Maximum zone-centre phonon frequency without LO shift, minimum direct gap and mean nearest-neighbour distance of crystals of space group P6_3/mmc

Calculations with vdW-DF-cx in SIESTA 5.4.2 were carried out for 11 crystals of space group P6_3/mmc. The table lists the resulting maximum zone-centre phonon frequency without LO shift, minimum direct gap and mean nearest-neighbour distance.

```
crystal	max. phonon at Γ, no LO shift (cm⁻¹)	minimum direct gap (eV)	mean nearest-neighbour distance (Å)
InS	294.00	0.7	2.55
BN	1392.80	3.2	1.46
WSe2	298.95	1.6	2.56
MoS2	466.79	1.7	2.41
K3Sb	139.17	0.5	3.52
NaNbSe2	312.55	1.3	2.71
Na3Sb	205.96	0.4	3.14
MoTe2	291.80	1.0	2.74
GaSe	303.67	0.8	2.48
InTe	209.19	0.3	2.83
InCuO2	694.05	0.6	1.93
```

Crystals with a larger mean nearest-neighbour distance generally had a lower maximum zone-centre phonon frequency without LO shift. NaNbSe2 and InS went against this trend. NaNbSe2 had the larger mean nearest-neighbour distance of the two (2.71 Å against 2.55 Å), yet its maximum zone-centre phonon frequency without LO shift was higher: 312.55 cm⁻¹ against 294.00 cm⁻¹. BN came out with the highest maximum zone-centre phonon frequency without LO shift, 1392.80 cm⁻¹. At the other end, K3Sb gave 139.17 cm⁻¹.